Table of minimum direct gap and effective electron mass for crystals of four elements

Each of the 7 crystals of four elements in the table has its minimum direct gap and effective electron mass from a calculation with AM05, run in VASP. The crystal structures had been relaxed with LDA before these calculations.

| crystal | structure | minimum direct gap (eV) | electron mass (mₑ) |
|---|---|---|---|
| Li2TaNbO6 | C2 | 3.79 | 1.496 |
| LaLuSc2O6 | P-3m1 | 3.13 | 0.918 |
| MgV2CdO7 | C2 | 2.83 | 2.376 |
| Si2Ge3SnN8 | Pm | 2.49 | 0.337 |
| V2CdHgO7 | C2 | 2.30 | 1.304 |
| LaSc2BiO6 | P-3m1 | 2.23 | 0.528 |
| YBiTeO2 | I4mm | 1.59 | 0.188 |

Crystals with a larger effective electron mass mostly have a larger minimum direct gap as well. The tendency does not hold for MgV2CdO7 and Li2TaNbO6. The effective electron mass of MgV2CdO7 is larger (2.376 mₑ against 1.496 mₑ), but its minimum direct gap is smaller (2.83 eV against 3.79 eV). The minimum direct gap ranges from 1.59 eV for YBiTeO2 to 3.79 eV for Li2TaNbO6.